Here we compare 8 crystals of three elements in terms of their mean nearest-neighbour distance and density. The values were computed with revPBE, using SIESTA.

| crystal | structure | mean nearest-neighbour distance (Å) | density (g/cm³) |
|---|---|---|---|
| Cd3HgO4 | Pm-3m | 2.427 | 8.738 |
| BaTaO3 | cubic perovskite | 2.242 | 8.560 |
| CoNiSi | P6_3/mmc | 2.334 | 7.346 |
| AlBiO3 | P6_3/mmc | 2.001 | 6.925 |
| Cd2SeS | P-6m2 | 2.824 | 6.094 |
| Al3InN4 | Pmmm | 2.072 | 5.323 |
| NbMoO5 | I4mm | 1.890 | 3.391 |
| HfTi2O6 | C2 | 1.841 | 3.143 |

In this set, no crystal exceeds Cd3HgO4 in density (8.738 g/cm³), and none falls below HfTi2O6 (3.143 g/cm³). As a rule, crystals with a higher density also tend to have a larger mean nearest-neighbour distance, though the tendency is not strict. Compare BaTaO3 with Cd2SeS. Although BaTaO3 has the higher density (8.560 g/cm³ versus 6.094 g/cm³), its mean nearest-neighbour distance of 2.242 Å is smaller than that of Cd2SeS, which is 2.824 Å.